# Selected point defects in crystals that contain vanadium and their calculated distance to the site's neighbours, change in volume per atom and density of states near the Fermi level

The following table presents the distance to the site's neighbours, change in volume per atom and density of states near the Fermi level of 7 point defects in crystals that contain vanadium, as calculated with r2SCAN+D3(BJ) using the unnamed plane-wave code.

\begin{tabular}{lrrrrr}
\hline
crystal & crystal structure & defect & mean distance to neighbours (Å) & change in volume (\%) & DOS within 0.4 eV of the Fermi level (states/eV per atom) \\
\hline
VPt3S8 & P-3m1 & Rh-doped, cell of 36 atoms & 2.3555 & -2.881 & 0.34 \\
VSe2 & CdI2 type & P-doped, cell of 27 atoms & 2.3508 & -1.487 & 0.51 \\
VMo3Te8 & Pm & Br-doped, cell of 24 atoms & 2.5498 & 0.353 & 0.34 \\
V3Pd & Pm-3n & 4.17\% Mo & 2.7827 & 0.590 & 1.24 \\
V2Se & P4/nmm & Br-doped, cell of 24 atoms & 2.6157 & 1.142 & 0.76 \\
V & bcc & 12.5\% Ti & 2.5918 & 3.116 & 1.64 \\
VO2 & P4\_2/mnm & P-doped, cell of 24 atoms & 2.3186 & 13.010 & 0.29 \\
\hline
\end{tabular}

The density of states near the Fermi level does not follow the change in volume per atom in any recognizable way across the crystals listed. The change in volume per atom ranges from −2.881 % for Rh-doped VPt3S8 to 13.010 % for P-doped VO2.